Table of minimum direct gap, ionisation energy and electron affinity for films that contain oxygen

Below are the minimum direct gap, ionisation energy and electron affinity of 11 films that contain oxygen. All values come from WC calculations run in GPAW 26.7.0. All calculations use crystal structures relaxed previously with PBE.

\begin{tabular}{lrrrrr}
\hline
crystal & crystal structure & film & minimum direct gap (eV) & ionisation energy (eV) & electron affinity (eV) \\
\hline
LiAlO2(001) & P4\_12\_12 & 6.3 Å & 3.8 & 6.34 & 2.5 \\
TiO2(100) & rutile & 7.0 Å & 1.9 & 7.78 & 5.9 \\
AlGaO3(100) & C2/m & 17.7 Å & 2.9 & 7.03 & 4.2 \\
LiTaO3(11-20) & R3c & 10.4 Å & 3.4 & 6.67 & 3.3 \\
MgZnO2(11-20) & R3m & 4.9 Å & 2.2 & 5.55 & 3.5 \\
SiO2(001) & P4\_12\_12 & 5.3 Å & 3.7 & 7.74 & 4.1 \\
GeO2(10-11) & P3\_221 & 10.5 Å & 0.9 & 7.37 & 6.5 \\
Ta2O5(010) & Cmmm & 13.1 Å & 1.9 & 5.67 & 4.8 \\
LiNbO3(11-20) & R3c & 10.4 Å & 3.1 & 6.69 & 3.6 \\
Rh2O3(0001) & R-3c & 9.3 Å & 0.4 & 4.99 & 4.6 \\
PbSb2O6(11-20) & P-31m & 10.8 Å & 2.2 & 7.03 & 4.8 \\
\hline
\end{tabular}

At 6.5 eV, the electron affinity of GeO2(10-11) is the largest in the table. The smallest is that of LiAlO2(001), at 2.5 eV. The minimum direct gap and the electron affinity tend to move in opposite directions: a larger minimum direct gap usually goes with a smaller electron affinity. TiO2(100) departs from this pattern relative to Rh2O3(0001). Its minimum direct gap is larger, 1.9 eV against 0.4 eV, while its electron affinity is larger, 5.9 eV against 4.6 eV. Of the crystals, 3 contain lithium. Their mean electron affinity is 3.1 eV, compared with 4.8 eV for the remainder.